# Computed electron affinity and mean nearest-neighbour distance for sheets that contain chlorine

The table lists the electron affinity and mean nearest-neighbour distance of 6 sheets that contain chlorine, calculated with LDA in GPAW.

```
crystal           form  electron affinity (eV)  mean nearest-neighbour distance (Å)
PbCl2     single layer                    4.54                                2.855
ZrCl2     single layer                    4.12                                2.564
ZnCd3Cl8  single layer                    3.90                                2.511
Mg3ICl5       2 layers                    2.51                                2.508
CuCl      single layer                    4.17                                2.302
CrCl3     single layer                    4.97                                2.296
```

The largest mean nearest-neighbour distance belongs to PbCl2 (2.855 Å), the smallest to CrCl3 (2.296 Å). Across these crystals, the electron affinity does not follow the mean nearest-neighbour distance in any evident way.